# Films with (110) faces: band gap, work function and mean nearest-neighbour distance

The table gives calculated values for 10 films with (110) faces. It shows the band gap, work function and mean nearest-neighbour distance. We used r2SCAN+D3(BJ)-ATM in the unnamed code for all of them.

```
crystal         crystal structure    film  band gap (eV)  work function (eV)  mean nearest-neighbour distance (Å)
Mo(110)                       bcc  15.5 Å           0.00               4.583                                2.677
WSiGe(110)                   I4mm   9.3 Å           0.00               4.338                                2.537
ZrTiC2(110)                P4/mmm  15.9 Å           0.00               4.110                                2.215
TiAl2Ag(110)               P4/mmm   4.1 Å           0.00               4.089                                2.714
IrO2(110)                    Pa-3   6.9 Å           0.00               5.321                                1.930
AlCu8(110)                 I4/mmm  10.8 Å           0.00               4.471                                2.503
PdPt2(110)                 I4/mmm   3.9 Å           0.00               5.583                                2.691
VO2(110)                 P4_2/mnm   6.4 Å           0.00               5.536                                1.803
Sc5As4Se(110)                I4/m  18.1 Å           0.00               3.773                                2.639
TiWSi2Ge2(110)               F222   4.1 Å           0.00               4.240                                2.463
```

TiAl2Ag(110) has the largest mean nearest-neighbour distance in the table, at 2.714 Å. VO2(110) has the smallest mean nearest-neighbour distance, at 1.803 Å. For these crystals, the mean nearest-neighbour distance does not follow the work function in any clear way.